### Values of electron affinity, ionisation energy and minimum direct gap across sheets that contain selenium

We report the calculated electron affinity, ionisation energy and minimum direct gap of 14 sheets that contain selenium. All values come from MS2 runs in GPAW 26.7.0. These calculations start from structures relaxed with PBE+D3(BJ).

```
crystal                form  electron affinity (eV)  ionisation energy (eV)  minimum direct gap (eV)
GeSnSe4        single layer                     5.5                     5.9                      0.5
HfSeS              4 layers                     5.3                     6.0                      0.8
ZrSe2              4 layers                     5.3                     5.8                      1.3
HfSe2          single layer                     5.0                     5.7                      1.6
PtSe2              2 layers                     4.6                     5.0                      0.9
ScBi2SbTe4Se2      2 layers                     4.5                     5.3                      1.1
Bi2Te2Se       single layer                     4.5                     5.5                      1.3
InSe           single layer                     4.2                     6.2                      2.0
MoSe2              2 layers                     4.1                     5.3                      1.5
Al2SeS             2 layers                     4.1                     6.1                      2.9
Ga2TeSe            2 layers                     3.8                     5.2                      1.4
Ga3Te2Se           2 layers                     3.7                     5.2                      1.6
WSeS               4 layers                     3.7                     4.6                      1.8
GaSe           single layer                     3.6                     6.1                      2.6
```

A larger minimum direct gap mostly goes with a smaller electron affinity. InSe departs from this trend: its minimum direct gap of 2.0 eV exceeds the 1.4 eV of Ga2TeSe, yet its electron affinity of 4.2 eV is larger than the 3.8 eV of Ga2TeSe. Among these crystals, the minimum direct gap of Al2SeS is largest, at 2.9 eV. That of GeSnSe4 is smallest, at 0.5 eV.